What follows are 10 films that contain tellurium with their electron affinity, ionisation energy and band gap. Every value comes from our own PBEsol calculations in VASP.

| crystal | crystal structure | film | electron affinity (eV) | ionisation energy (eV) | band gap (eV) |
|---|---|---|---|---|---|
| Te2Se(100) | C2 | 10.8 Å | 4.172 | 4.8 | 0.6 |
| Cs2Te(010) | Pnma | 8.6 Å | 1.696 | 3.1 | 1.4 |
| Ga4TeSe5(010) | – | 12 Å, Te at the surface | 4.062 | 5.2 | 1.1 |
| MgCd4Te2Se3(11-20) | R3m | 4.4 Å | 3.589 | 5.7 | 2.1 |
| Sb4Te5Se(010) | C2/m | 4.2 Å | 3.710 | 4.8 | 1.1 |
| Cd5HgTe3Se3(010) | Cm | 13.4 Å | 4.516 | 5.3 | 0.8 |
| Pb2TeSe(110) | Pmc2_1 | 12.7 Å | 3.925 | 4.5 | 0.6 |
| SnPb4Te5(11-20) | R-3m | 9.1 Å | 3.968 | 4.7 | 0.7 |
| CdTe(110) | – | 9 Å, Te at the surface | 3.854 | 5.3 | 1.4 |
| Ge4SnTe4Se(11-20) | R3m | 6.3 Å | 4.327 | 4.7 | 0.4 |

The band gap ranges from 0.4 eV for Ge4SnTe4Se(11-20) up to 2.1 eV for MgCd4Te2Se3(11-20). There is a rough trend in the table: a larger electron affinity mostly comes with a smaller band gap. Take Cd5HgTe3Se3(010) (electron affinity 4.516 eV, band gap 0.8 eV) and Pb2TeSe(110) (electron affinity 3.925 eV, band gap 0.6 eV). The first has the larger electron affinity, but its band gap is larger, which goes against the trend. For the 3 entries that contain cadmium, the mean band gap comes to 1.4 eV. For all other entries it is 0.8 eV.